I've put the layer spacing, energy above the bulk, mean nearest-neighbour distance and band gap of 8 sheets that contain sulfur into the table below. The figures come from LDA calculations run in the unnamed code.

```
crystal        form  layer spacing (Å)  energy above the bulk (J/m²)  mean nearest-neighbour distance (Å)  band gap (eV)
Sb4Te4SeS  2 layers               9.79                         0.274                                 2.81            0.4
SnSeS      4 layers               5.79                         0.201                                 2.61            0.5
ZrSnSe2S2  3 layers               5.77                         0.235                                 2.59            0.0
SnS2       4 layers               5.73                         0.171                                 2.56            1.1
HfS2       4 layers               5.68                         0.210                                 2.51            0.8
GaInSeS    3 layers               7.86                         0.191                                 2.47            0.8
TaSnS4     2 layers               5.54                         0.229                                 2.45            0.0
Pt3Se4S2   2 layers               4.79                         0.391                                 2.43            0.3
```

Broadly, the higher the energy above the bulk, the smaller the band gap, though the rule is not strict. Sb4Te4SeS goes against this: its energy above the bulk is higher than that of TaSnS4 (0.274 J/m² against 0.229 J/m²), yet its band gap is larger (0.4 eV against 0.0 eV).